The following table gives the minimum direct gaps for 11 crystals of two elements. The values are results of LDA calculations run in FLEUR. Prior to these calculations, the structures had been relaxed with r2SCAN. Unlike the other columns, the mean atomic mass is derived from the formula alone and not from the calculations.

```
crystal             minimum direct gap (eV)  mean atomic mass (u)
PbS (rock salt)                         0.3                119.63
CdTe (zinc blende)                      0.4                120.00
Li3Bi (Fm-3m)                           1.0                 57.45
Au3N (ReO3 type)                        1.0                151.23
SnS2 (Fd-3m)                            1.1                 60.94
InCl (Cmcm)                             1.3                 75.13
Lu2S3 (R-3c)                            2.6                 89.22
MgH2 (Pnma)                             3.1                  8.77
MgO (rock salt)                         4.8                 20.15
AlN (rock salt)                         5.9                 20.49
BeO (rock salt)                         8.8                 12.51
```

Crystals with a higher mean atomic mass tend to have a smaller minimum direct gap, although the relation is not strict. A counterexample is provided by Lu2S3 and Li3Bi. The former has the higher mean atomic mass, 89.22 u as opposed to 57.45 u, but the larger minimum direct gap, 2.6 eV as opposed to 1.0 eV. The largest minimum direct gap in the table belongs to BeO (8.8 eV), whereas the smallest minimum direct gap is found for PbS (0.3 eV).